## Crystals of the WC type: volumes per atom

Volumes per atom were calculated for 6 crystals of the WC type with PBE in VASP and are collected below. Mean atomic mass: taken from the formula, not computed.

```
crystal  volume per atom (Å³)  mean atomic mass (u)
GaSb                    25.56                    96
ZrC                     13.62                    52
HfC                     13.16                    95
TiC                     10.82                    30
CaLi                    33.52                    24
KOs                     19.41                   115
```

Range of volume per atom: from 10.82 Å³ for TiC to 33.52 Å³ for CaLi. In this set, volume per atom does not follow mean atomic mass in any clear way. Crystals that contain carbon: 3, mean volume per atom 12.53 Å³. All others: mean 26.16 Å³.